How crystals of space group P3m1 that contain selenium compare in band gaps

For 13 crystals of space group P3m1 that contain selenium, we calculated the band gaps with PBEsol+D3(BJ), using GPAW, and gathered the results in the table. These calculations start from structures that had already been relaxed with another method, r2SCAN. One property here is not a result of the calculations at all: the mean atomic mass follows from the formula alone.

```
crystal      band gap (eV)  mean atomic mass (u)
Cd6Te2Se3S           0.000                   100
HgCdSe2              0.000                   118
ZnHgTeSe             0.000                   118
Hg6Te2Se3S           0.000                   144
CdHgSeS              0.000                   106
Cd2Hg2SeS3           0.000                   100
Cd5HgSe3S3           0.287                    91
Zn6Te2Se3S           0.343                    76
Zn2TeSe              0.425                    84
ZnCdSeS              0.682                    72
MgCd5Se3S3           0.796                    77
Mg3Zn2CdSe6          1.166                    66
Zn3SeS2              1.446                    57
```

Crystals with a higher mean atomic mass tend to have a smaller band gap, though not in every case. Not every crystal fits. Zn2TeSe has a mean atomic mass of 84 u and Zn6Te2Se3S one of 76 u, so the mean atomic mass of Zn2TeSe is higher. Yet the band gap of Zn2TeSe is larger: 0.425 eV against 0.343 eV. On average, the band gap is 0.048 eV for the 6 crystals that contain mercury and 0.694 eV for the others.

As a rule, the band gaps from PBEsol+D3(BJ) are smaller than measured values.